## Densities of states near the Fermi level across crystals of space group P-4m2

I ran optB88-vdW calculations in VASP for 6 crystals of space group P-4m2, and the table collects their densities of states near the Fermi level. The crystal structures were relaxed with PBE before these calculations. I took the mean atomic mass straight from the formula, not from the calculations.

```
crystal  mean atomic mass (u)  DOS within 0.2 eV of the Fermi level (states/eV per atom)
Cu2NF                   40.02                                                      0.338
ZrNbO4                  41.35                                                      0.660
Cu2NCl                  44.14                                                      0.464
Cu2BrN                  55.25                                                      0.584
KCuWN2                  62.90                                                      0.594
Cu2IN                   67.00                                                      0.709
```

Density of states near the Fermi level ranges from 0.338 states/eV per atom for Cu2NF up to 0.709 states/eV per atom for Cu2IN. As a rule, the higher the mean atomic mass, the higher the density of states near the Fermi level, although the trend is not strict. One exception is Cu2BrN: its mean atomic mass is higher than that of ZrNbO4 (55.25 u against 41.35 u), yet its density of states near the Fermi level is lower (0.584 states/eV per atom against 0.660 states/eV per atom).